Listed below are 14 crystals of space group Cm that contain nitrogen together with their formation energy, Debye temperature and effective electron mass, as calculated in the unnamed code at the PBEsol level.

| crystal | formation energy (eV/atom) | elastic Debye temperature (K) | electron mass (mₑ) |
|---|---|---|---|
| Y2ScBN4 | -1.277 | 321 | 1.103 |
| W2PN3 | -0.333 | 570 | 0.595 |
| Sc2AlIn2N5 | -0.928 | 650 | 0.557 |
| Sc3AlBN5 | -1.390 | 751 | 0.538 |
| CuAg2Se2C3SN3 | 0.320 | 194 | 0.501 |
| Sc3Ga2InN6 | -1.016 | 645 | 0.459 |
| HfTiPb2N4 | -0.687 | 265 | 0.447 |
| CuAg2Se3C3N3 | 0.357 | 185 | 0.443 |
| Y2ScInN4 | -1.354 | 572 | 0.367 |
| Sc3AlGaN5 | -1.473 | 812 | 0.351 |
| Al4GaInN6 | -1.044 | 689 | 0.262 |
| Y2ScAlN4 | -1.591 | 637 | 0.261 |
| ScAl2In3N6 | -0.694 | 477 | 0.172 |
| Al2Ga3InAs4N2 | -0.360 | 379 | 0.074 |

Of the crystals listed, CuAg2Se3C3N3 has the highest formation energy (0.357 eV/atom) and Y2ScAlN4 the lowest (-1.591 eV/atom). There is a tendency, rather than a strict rule, for a higher formation energy to accompany a lower Debye temperature. Compare W2PN3 with Y2ScBN4. The formation energy is -0.333 eV/atom for W2PN3 and -1.277 eV/atom for Y2ScBN4, so W2PN3 has the higher formation energy, but its Debye temperature is higher: 570 K against 321 K.